**Band gap and formation energy across crystals that contain oxygen**

We calculated the band gap and formation energy for 10 crystals that contain oxygen, using PBE in SIESTA 5.4.2, and collected the results in the table that follows. We didn't calculate the mean atomic mass. You can read it off the chemical formula.

| crystal | structure | band gap (eV) | formation energy (eV/atom) | mean atomic mass (u) |
|---|---|---|---|---|
| Mg2ZrSnO6 | Fm-3m | 0.814 | -1.9970 | 35.5 |
| Mg3ZnO4 | I4/mmm | 2.372 | -2.4141 | 25.3 |
| AuO2 | Fd-3m | 0.000 | 0.4063 | 76.3 |
| K2TaNbO6 | Fm-3m | 1.656 | -2.6846 | 44.8 |
| HfTiW2O8 | Pmmm | 0.000 | -2.5676 | 60.2 |
| MnCrSO | Pm | 0.000 | -1.0064 | 38.7 |
| Hf3NbO8 | Amm2 | 0.000 | -3.2972 | 63.0 |
| AlBiO3 | cubic perovskite | 1.474 | -2.0461 | 56.8 |
| SiO2 | I-4 | 6.070 | -2.5658 | 20.0 |
| Ba2PbO4 | Pbam | 0.946 | -2.1128 | 78.0 |

In this table the formation energy and the band gap don't show any clear relation to each other. With formation energies of -2.5676 eV/atom and -2.5658 eV/atom, HfTiW2O8 and SiO2 are practically level, while their band gaps, 0.000 eV and 6.070 eV, differ clearly.